We consider here 10 crystals that contain indium, whose band gaps were computed with r2SCAN in VASP and are listed in the table that follows. The crystal structures had previously been relaxed with PBEsol. The mean atomic mass is not a result of the calculations but follows directly from the chemical formula.

| crystal | structure | mean atomic mass (u) | band gap (eV) |
|---|---|---|---|
| Sc2InNi2 | P4/mbm | 64.4 | 0.00 |
| In3SbPN | P3m1 | 85.2 | 0.00 |
| GaIn5Bi6 | P-4m2 | 158.1 | 0.00 |
| Al2In3P5 | I-4m2 | 55.3 | 1.67 |
| GaInAsP | Pm | 72.6 | 0.75 |
| ScIn2N3 | Cmc2_1 | 52.8 | 1.94 |
| ScAlIn4N6 | P3m1 | 51.3 | 1.08 |
| MgInAgSn | F-43m | 91.4 | 0.00 |
| Zr12AlInCo2Sb2 | P-6 | 88.8 | 0.00 |
| Al3Ga2In3N8 | Cm | 42.3 | 1.35 |

A higher mean atomic mass tends to go with a smaller band gap in this table. The tendency does not hold for Al2In3P5 and ScAlIn4N6. Although the mean atomic mass of Al2In3P5 is higher (55.3 u as against 51.3 u), its band gap of 1.67 eV is larger than the 1.08 eV of ScAlIn4N6. The 4 crystals that contain nitrogen have a mean band gap of 1.09 eV, the remainder one of 0.40 eV.

Whether each of these crystals can be prepared is not something these calculations can establish, and a number of them exist only in theory.